### Calculated values of density of states near the Fermi level and distance to the site's neighbours for point defects in crystals that contain palladium

Calculations with PBE in CP2K gave the density of states near the Fermi level and distance to the site's neighbours of 11 point defects in crystals that contain palladium, which are listed in the table.

```
crystal     crystal structure                                           defect  DOS within 0.4 eV of the Fermi level (states/eV per atom)  mean distance to neighbours (Å)
LaPd2Ge2                 Fmmm  10% Al, +1.6% biaxial strain in the (110) plane                                                        0.6                           2.5327
HfTaPd2Si4                 Pm    25% Pt, −1% biaxial strain in the (100) plane                                                        0.4                           2.6011
Ni3PdSi4                   Pm                                           25% In                                                        0.3                           2.6943
PdPtSi2                Pmc2_1  25% As, +2.4% biaxial strain in the (010) plane                                                        0.3                           2.7042
Al2AgPd               Heusler                                         6.25% Si                                                        0.2                           2.7288
PdSe2                    Pa-3                       Bi-doped, cell of 24 atoms                                                        0.6                           2.7591
CdPd5As                P4/mmm                                           20% Zn                                                        0.4                           2.8599
TiAlPdAs               Pmn2_1                                         12.5% Zn                                                        0.7                           2.8675
MgPd3                  I4/mmm                                         16.7% Cd                                                        0.3                           2.8843
PdPb2                  I4/mcm                       Au-doped, cell of 24 atoms                                                        0.5                           3.0836
SrPd2As2               I4/mmm                       Ba-doped, cell of 25 atoms                                                        0.5                           3.4564
```

The largest distance to the site's neighbours in the table belonged to Ba-doped SrPd2As2 (3.4564 Å), the smallest to LaPd2Ge2 with 10% Al (2.5327 Å). Sorting by the density of states near the Fermi level did not bring the distance to the site's neighbours into any clear order here. The mean distance to the site's neighbours was 3.0613 Å for the 3 crystals that contain arsenic and 2.7485 Å for all other entries.